## Calculated volume per atom and density for crystals of space group P6/mmm

This table holds volume per atom and density for 9 crystals of space group P6/mmm. The values come from PBEsol calculations run in VASP 6.6.1. Unlike the other columns, the mean atomic mass comes from the formula and was not calculated.

| crystal | volume per atom (Å³) | density (g/cm³) | mean atomic mass (u) |
|---|---|---|---|
| Lu | 27.5 | 10.6 | 175 |
| LaIr3B2 | 13.7 | 14.9 | 123 |
| YbGe2 | 20.8 | 8.5 | 106 |
| SrGe2Se3 | 25.0 | 5.2 | 78 |
| LaNi2Cu3 | 14.4 | 8.6 | 74 |
| Fe2Ge | 12.3 | 8.3 | 61 |
| CrB2 | 7.4 | 5.5 | 25 |
| ScB2 | 9.8 | 3.7 | 22 |
| Be5Ge | 10.1 | 3.2 | 20 |

For the volume per atom, the two ends of the table are CrB2 at 7.4 Å³ and Lu at 27.5 Å³. There is a tendency for the mean atomic mass to be higher in crystals whose volume per atom is larger.

SrGe2Se3 and LaIr3B2 go against this. The volume per atom is 25.0 Å³ for SrGe2Se3 and 13.7 Å³ for LaIr3B2, while the mean atomic mass is 78 u for SrGe2Se3 and 123 u for LaIr3B2, so SrGe2Se3 has the lower mean atomic mass despite its larger volume per atom. Another case that does not fit is Be5Ge compared with CrB2. With 10.1 Å³, Be5Ge has a larger volume per atom than CrB2 with 7.4 Å³, and still the mean atomic mass of Be5Ge (20 u) is lower than that of CrB2 (25 u). For the 3 crystals that contain boron, the mean volume per atom is 10.3 Å³. For all other crystals it is 18.4 Å³.